Worked example on crystals of space group P-6m2 that contain nitrogen: Fermi velocity and density of states near the Fermi level

The values in the table were not taken from experiment but calculated with PBE in SIESTA 5.4.2: they gave the Fermi velocity and density of states near the Fermi level of 7 crystals of space group P-6m2 that contain nitrogen. Before these calculations, the crystal structures had been relaxed with PBEsol. The column for mean atomic mass did not come from the calculations. It was worked out from the formula.

```
crystal  mean atomic mass (u)  mean Fermi velocity (×10⁵ m/s)  DOS within 0.2 eV of the Fermi level (states/eV per atom)
TiNbN2                   42.2                             2.4                                                       0.61
ZrMoN2                   53.8                             2.6                                                       0.54
HfTiN2                   63.6                             3.0                                                       0.59
ZrNbN2                   53.0                             4.3                                                       0.38
Mo2AsN                   70.2                             4.5                                                       0.55
TaMoCN                   75.7                             5.0                                                       0.48
TaWN2                    98.2                             5.8                                                       0.40
```

At one end of the range stood TaWN2, with a Fermi velocity of 5.8 ×10⁵ m/s, the highest Fermi velocity in the table. At the other end stood TiNbN2, with 2.4 ×10⁵ m/s. When the crystals were compared by Fermi velocity and by mean atomic mass, a higher Fermi velocity was mostly matched by a higher mean atomic mass. One exception was ZrNbN2. Its Fermi velocity of 4.3 ×10⁵ m/s was higher than the 2.6 ×10⁵ m/s of ZrMoN2, but its mean atomic mass of 53.0 u was lower than the 53.8 u of ZrMoN2.